# Computed maximum gap near the Fermi level and substitution energy for point defects in crystals that contain zinc

I computed the maximum gap near the Fermi level and substitution energy for 10 point defects in crystals that contain zinc with PBE, using SIESTA 5.4.2, and collect the results in the following table.

| crystal | crystal structure | defect | max. gap near the Fermi level (eV) | substitution energy (eV) |
|---|---|---|---|---|
| Zn3CdO4 | Cm | Y-doped, cell of 32 atoms | 0.57 | -4.3 |
| ZnO | rock salt | Mg-doped, cell of 32 atoms | 0.95 | -2.7 |
| MgZn4CdO6 | P3m1 | In-doped, cell of 36 atoms | 0.27 | 0.5 |
| Zn3P2S8 | P-4n2 | Al-doped, cell of 26 atoms | 1.95 | 0.8 |
| LiZnN | half-Heusler | Mg-doped, cell of 48 atoms | 0.38 | 1.2 |
| Zn3Se2S | P3m1 | Br-doped, cell of 24 atoms | 1.37 | 1.3 |
| ZnTe | zinc blende | Sb-doped, cell of 32 atoms | 1.19 | 1.5 |
| ZnCd3Se4 | P-43m | Au-doped, cell of 32 atoms | 0.39 | 2.6 |
| LiZn3SbO6 | R-3c | Cd-doped, cell of 44 atoms | 1.08 | 3.2 |
| MgZnO2 | Amm2 | Sb-doped, cell of 24 atoms | 0.76 | 4.7 |

Among these crystals, the maximum gap near the Fermi level of Al-doped Zn3P2S8 is largest, at 1.95 eV, while that of In-doped MgZn4CdO6 is smallest, at 0.27 eV. The substitution energy and the maximum gap near the Fermi level do not appear to be related in any clear way here. The 3 crystals that contain cadmium have a mean maximum gap near the Fermi level of 0.41 eV. For the others the mean is 1.10 eV. The defects are neutral, and their energies are for atoms exchanged with the pure elements.